Data set of crystals that contain hafnium with bulk modulus, volume per atom and Young's modulus

The data set covers 11 crystals that contain hafnium. For each of them it gives the bulk modulus, volume per atom and Young's modulus, calculated with PET-OMAD-S using UPET 0.3.1.

```
crystal     structure  bulk modulus (GPa)  volume per atom (Å³)  Young's modulus (GPa)
HfBe        CsCl type                 128                 14.80                  191.2
ZrHf2Ta3N6      P-62m                 274                 10.90                  381.7
HfTiTaN3         P3m1                 281                 10.39                  351.1
HfW2Si6          C222                 186                 14.05                  304.8
Hf3AlC           Cmcm                 129                 17.04                  199.0
HfSnS4           Imma                  43                 22.67                   70.6
HfO2         fluorite                 272                 10.58                  341.2
Hf2NbWGe8        Pmmm                 136                 16.36                  213.0
Hf2TaC3         P-3m1                 255                 11.73                  424.3
HfPd2          I4/mmm                 164                 16.49                  133.7
Hf3AlB8        P6/mmm                 228                  9.46                  424.8
```

- Crystals with a higher Young's modulus mostly have a smaller volume per atom, though not every pair follows this.
- Against this tendency, Hf2TaC3 has a higher Young's modulus than HfTiTaN3 (424.3 GPa against 351.1 GPa) but a larger volume per atom (11.73 Å³ against 10.39 Å³).
- The highest Young's modulus in the table belongs to Hf3AlB8, at 424.8 GPa, and the lowest to HfSnS4, at 70.6 GPa.
- For the crystals that contain tantalum, 3 in number, the mean Young's modulus is 385.7 GPa. The rest come to 234.8 GPa.

Whether every crystal listed here can actually be made is not something these calculations show, and some are known only on paper.